Calculated values of volume per atom and density of states near the Fermi level for crystals that contain lanthanum

Calculations with PBEsol in VASP 6.6.1 supply the volume per atom and density of states near the Fermi level of 18 crystals that contain lanthanum, and the table collects the results. The column for mean atomic mass stands apart from the rest, because it is determined by the formula rather than obtained from the calculations.

```
crystal     structure  volume per atom (Å³)  DOS within 0.2 eV of the Fermi level (states/eV per atom)  mean atomic mass (u)
LaReBiSb       I4/mmm                 24.96                                                      0.768                 164.0
LiLaBi2        P4/nmm                 27.18                                                      0.311                 141.0
LaGaPb       P6_3/mmc                 26.74                                                      0.321                 138.6
La8Te           P-62m                 33.80                                                      1.493                 137.7
La8S            P-62m                 31.88                                                      1.338                 127.0
LaCd        CsCl type                 28.76                                                      1.281                 125.7
La2Cu2SnPb      P-6m2                 24.43                                                      0.302                 121.8
La2CdRh2       P4/mbm                 22.39                                                      0.720                 119.2
LaIn5Rh        P4/mmm                 23.47                                                      0.344                 116.6
La3YN           Pm-3m                 27.10                                                      1.043                 103.9
LaTaTe2O2        R-3m                 19.64                                                      0.617                 101.2
La2ZnSi2Pb       Imm2                 23.77                                                      0.381                 101.1
La6ZnAlC2      P4/mmm                 26.86                                                      1.058                  95.0
La3AlC          Pm-3m                 27.03                                                      0.798                  91.1
LaCu4Pd           R3m                 15.55                                                      0.510                  83.3
LaCo5          P6/mmm                 13.75                                                      1.590                  72.3
RbLaCuO3         Imm2                 15.22                                                      0.154                  56.0
LaTi2BiO6         R32                 11.99                                                      0.404                  54.0
```

The table suggests that the volume per atom follows the mean atomic mass in the same direction, so that a higher mean atomic mass generally goes along with a larger volume per atom. Compare La2CdRh2 with La3AlC: La2CdRh2 has the higher mean atomic mass, 119.2 u against 91.1 u, while its volume per atom of 22.39 Å³ is smaller than the 27.03 Å³ of La3AlC. Of all the crystals in the table, La8Te has the largest volume per atom, at 33.80 Å³, whereas LaTi2BiO6 has the smallest volume per atom, at 11.99 Å³. Among the crystals in the table, 3 contain oxygen. Their mean volume per atom is 15.62 Å³, whereas the mean for the others is 25.18 Å³.